### Sheets that contain tellurium: mean nearest-neighbour distance, layer spacing and interlayer binding energy

r2SCAN+D3(BJ) calculations performed in GPAW provide the mean nearest-neighbour distance, layer spacing and interlayer binding energy of the 12 sheets that contain tellurium collected here.

```
crystal                            form  mean nearest-neighbour distance (Å)  layer spacing (Å)  binding energy of the two layers (J/m²)
Ti2PTe2          turned 180°, Te over P                                 2.59               9.66                                     0.45
MoTeS              parallel, Te over Mo                                 2.52               6.66                                     0.43
Bi2Te2Se           parallel, Te over Te                                 3.02              10.24                                     0.31
WTeS             turned 180°, S over Te                                 2.52               7.21                                     0.31
Bi2Te2S          turned 180°, Te over S                                 3.01              10.26                                     0.30
GaInTeSe  turned 180°, Te over a hollow                                 2.63               8.45                                     0.24
Ga2TeSe      parallel, Se over a hollow                                 2.50               8.29                                     0.24
GaInTe2         turned 180°, Te over In                                 2.68               8.76                                     0.24
ScSbTe3         turned 180°, Te over Te                                 2.93              11.05                                     0.20
Bi2TeSe2           parallel, Se over Se                                 2.94              10.96                                     0.17
ZnSnTe2         turned 180°, Te over Te                                 2.70               9.18                                     0.16
HgPbTe2         turned 180°, Te over Te                                 2.88               9.44                                     0.14
```

Layer spacing and mean nearest-neighbour distance are positively correlated in this set: crystals whose layer spacing is larger mostly have a larger mean nearest-neighbour distance. One exception concerns ScSbTe3 and Bi2Te2Se. The layer spacing is larger for ScSbTe3 (11.05 Å) than for Bi2Te2Se (10.24 Å), whereas the mean nearest-neighbour distance is smaller for ScSbTe3 (2.93 Å) than for Bi2Te2Se (3.02 Å). No crystal in the table exceeds the layer spacing of ScSbTe3 (11.05 Å), and none falls below that of MoTeS (6.66 Å).